### Computed maximum zone-centre phonon frequency without LO shift, volume per atom and bulk modulus of crystals of space group Pm that contain silicon

Each of the 6 crystals of space group Pm that contain silicon in the table has been treated with PET-MAD-S 1.6 in UPET 0.3.1, and the maximum zone-centre phonon frequency without LO shift, volume per atom and bulk modulus given there are the results of these calculations.

| crystal | max. phonon at Γ, no LO shift (cm⁻¹) | volume per atom (Å³) | bulk modulus (GPa) |
|---|---|---|---|
| Si3Ge4Pb | 440.9 | 23.846 | 65.4 |
| Zr4HfTi3Si8 | 419.2 | 16.548 | 132.8 |
| ZrHf3Si4 | 409.4 | 17.124 | 137.1 |
| Hf3Ti5Si8 | 438.6 | 15.657 | 139.9 |
| Hf3Si3N8 | 1022.0 | 13.159 | 169.7 |
| HfSiC2 | 899.5 | 12.401 | 174.9 |

- The table shows a general tendency for the volume per atom to decrease with increasing bulk modulus, even if individual crystals depart from it.
- A comparison of ZrHf3Si4 with Zr4HfTi3Si8 runs the other way. With 137.1 GPa against 132.8 GPa, the bulk modulus of ZrHf3Si4 is higher, while its volume per atom, 17.124 Å³ against 16.548 Å³, is larger.
- The highest bulk modulus in the table, 174.9 GPa, belongs to HfSiC2, whereas Si3Ge4Pb has the lowest, 65.4 GPa.